Calculated band gap and formation energy for crystals of space group R32 that contain oxygen

Using GPAW with PBE, band gap and formation energy were calculated for 12 crystals of space group R32 that contain oxygen. The table gives the results. Mean atomic mass follows from the chemical formula alone and is given for comparison.

| crystal | mean atomic mass (u) | band gap (eV) | formation energy (eV/atom) |
|---|---|---|---|
| SrSnBi2O6 | 72.03 | 0.7 | -1.45 |
| PbTiO3 | 60.61 | 0.6 | -2.14 |
| BaAl2PbO6 | 49.45 | 0.0 | -2.13 |
| SrHfAl2O6 | 41.61 | 3.6 | -2.93 |
| CdSiO3 | 37.70 | 1.6 | -1.73 |
| LaCo2BO6 | 36.36 | 0.0 | -1.58 |
| LaCr2BO6 | 34.97 | 0.3 | -2.09 |
| SrNbAl2O6 | 33.05 | 0.0 | -2.57 |
| SrZrAl2O6 | 32.88 | 3.5 | -2.95 |
| VCrO3 | 30.19 | 0.0 | -2.04 |
| SrTiAl2O6 | 28.54 | 1.9 | -2.75 |
| CO2 | 14.67 | 5.8 | -0.79 |

Going down the group, with one element exchanged at each step, the band gap rises every time: SrTiAl2O6 1.9 eV, SrZrAl2O6 3.5 eV, SrHfAl2O6 3.6 eV. For these entries, mean atomic mass and band gap appear unrelated. For SrNbAl2O6 the mean atomic mass is 33.05 u and for SrZrAl2O6 it is 32.88 u, nearly equal. The band gap, however, is 0.0 eV for SrNbAl2O6 and 3.5 eV for SrZrAl2O6.